## Computed volume per atom, band gap, lattice parameter c and formation energy for a set of crystals of space group Pmc2_1

Using SIESTA, we computed the volume per atom, band gap, lattice parameter c and formation energy of 10 crystals of space group Pmc2_1 at the WC level. The results are listed in the table.

| crystal | volume per atom (Å³) | band gap (eV) | c (Å) | formation energy (eV/atom) |
|---|---|---|---|---|
| Zn3MoN4 | 12.368 | 0.4 | 5.347 | -0.31 |
| Ni3PtGe4 | 14.110 | 0.0 | 5.514 | -0.35 |
| GaAlAs2 | 23.244 | 1.0 | 6.622 | -0.39 |
| Ni2SiGe | 12.604 | 0.0 | 5.278 | -0.42 |
| AlGaAsP | 21.896 | 1.3 | 6.492 | -0.44 |
| GaAlP2 | 20.653 | 1.3 | 6.370 | -0.49 |
| Pd2SiGe | 15.436 | 0.0 | 5.721 | -0.50 |
| Pt2SiGe | 15.832 | 0.0 | 5.709 | -0.56 |
| ZnGeO2 | 14.665 | 2.0 | 5.040 | -1.38 |
| MgZnO2 | 11.965 | 2.0 | 5.136 | -2.23 |

For the majority of entries, a crystal whose volume per atom is larger than that of another also has a larger lattice parameter c. This trend is not without exceptions. ZnGeO2 has a larger volume per atom than Zn3MoN4 (14.665 Å³ against 12.368 Å³), yet its lattice parameter c is smaller (5.040 Å against 5.347 Å). With a lattice parameter c of 6.622 Å, GaAlAs2 stands at the upper end of the range, while ZnGeO2, at 5.040 Å, marks the lower end.